Summary of calculated mean nearest-neighbour distance, elastic constant C33 and elastic constant C12 in crystals of four elements

For 11 crystals of four elements, the table gives the mean nearest-neighbour distance, elastic constant C33 and elastic constant C12. These are calculated values, obtained with MACE-MPA-0 in MACE 0.3.16.

```
crystal      structure  mean nearest-neighbour distance (Å)  C33 (GPa)  C12 (GPa)
CrMoCN            P3m1                                2.079      594.4      235.2
ZrTiNbN3          P3m1                                2.193      371.7      180.2
HfTi4Cr2N7         R3m                                2.110      351.7      143.3
InAg5PO6          P312                                2.019      220.3      101.6
Al3Pd3PtGe          R3                                2.594      238.0       98.8
Al5GaAg6O12      P-31m                                1.997      461.4       87.2
Ba3HfSn2O9      P4/mmm                                2.264      264.4       79.1
AlGa2As2P         P3m1                                2.427      141.1       52.3
ZnHg3Se2S2        P3m1                                2.560       85.7       36.4
Ga2BSbAs2        I-4m2                                2.355      114.4       35.0
Cr2AlSbSe6          R3                                2.581       73.7       27.6
```

In this table, CrMoCN has the highest elastic constant C12, at 235.2 GPa, and Cr2AlSbSe6 the lowest, at 27.6 GPa. On the whole, a higher elastic constant C33 goes with a higher elastic constant C12, but not in every case. One exception is Al5GaAg6O12, with an elastic constant C33 of 461.4 GPa and an elastic constant C12 of 87.2 GPa, compared with HfTi4Cr2N7, with an elastic constant C33 of 351.7 GPa and an elastic constant C12 of 143.3 GPa. Its elastic constant C33 is higher, but its elastic constant C12 is lower.